**Computed values for crystals of space group Cm that contain selenium: band gaps**

The table below lists the calculated band gaps of 7 crystals of space group Cm that contain selenium, obtained with GLLB-SC in GPAW 26.7.0. All calculations start from structures that had already been relaxed with LDA. Unlike the other columns, the mean atomic mass comes from the formula alone rather than from the calculations.

| crystal | mean atomic mass (u) | band gap (eV) |
|---|---|---|
| SbAs5Te5Se4 | 96.68 | 0.2 |
| Zn5CdTe3Se3 | 88.25 | 1.5 |
| ZnCd3TeSe2S | 90.03 | 1.6 |
| Zn5CdTeSe3S2 | 72.33 | 1.6 |
| ZnCd3Se4 | 89.81 | 1.6 |
| Zn5CdSe3S3 | 64.37 | 2.3 |
| Be2TeSe | 56.15 | 3.2 |

The band gap spans from 0.2 eV for SbAs5Te5Se4 up to 3.2 eV for Be2TeSe. In this set the band gap and the mean atomic mass pull in opposite directions: where the band gap is larger, the mean atomic mass is mostly lower. Still, there are departures from the trend, such as ZnCd3TeSe2S and Zn5CdTe3Se3. Here ZnCd3TeSe2S has the larger band gap, at 1.6 eV against 1.5 eV, while its mean atomic mass is higher, at 90.03 u against 88.25 u.